**Crystals that contain chlorine and their calculated refractive index, birefringence and minimum direct gap**

Calculated values of refractive index, birefringence and minimum direct gap are given below for 13 crystals that contain chlorine. All were obtained with PBEsol using VASP.

| crystal | long-wavelength refractive index | birefringence, extraordinary less ordinary index | minimum direct gap (eV) |
|---|---|---|---|
| Li4BN2Cl (P4/mmm) | 1.6 | −0.1184 | 2.599 |
| Cs2KYCl6 (Fm-3m) | 1.6 | 0.0000 | 5.146 |
| KClO4 (P4_2/nmc) | 1.5 | 0.0027 | 5.518 |
| KCdCl3 (cubic perovskite) | 1.8 | 0.0000 | 2.519 |
| Cs2ZrCl6 (Fm-3m) | 1.8 | 0.0000 | 3.653 |
| Cs3RbCl4 (Im-3m) | 1.7 | 0.0000 | 4.957 |
| Sr3SbCl3 (Pm-3m) | 2.1 | 0.0000 | 1.504 |
| NaAgCl2 (P4/mmm) | 2.0 | 0.0075 | 3.272 |
| BaSrCl4 (P4/mmm) | 1.7 | 0.0057 | 5.032 |
| Rb3Sb2Cl9 (P321) | 1.9 | −0.0079 | 2.356 |
| NaAgCl2 (R-3m) | 1.9 | −0.0800 | 2.480 |
| Na3BrCl2 (I4/mmm) | 1.6 | −0.0049 | 4.562 |
| Cs2YAgCl6 (Fm-3m) | 1.8 | 0.0000 | 4.046 |

Among the crystals listed, KClO4 has the largest minimum direct gap, at 5.518 eV, and Sr3SbCl3 the smallest, at 1.504 eV. The refractive index is mostly lower where the minimum direct gap is larger. An exception is formed by Cs2YAgCl6 and Li4BN2Cl: the minimum direct gap of Cs2YAgCl6 (4.046 eV) is larger than that of Li4BN2Cl (2.599 eV), yet its refractive index (1.8) is higher than that of Li4BN2Cl (1.6). When the 4 crystals that contain caesium are taken separately, their mean minimum direct gap is 4.450 eV, against 3.316 eV for all others.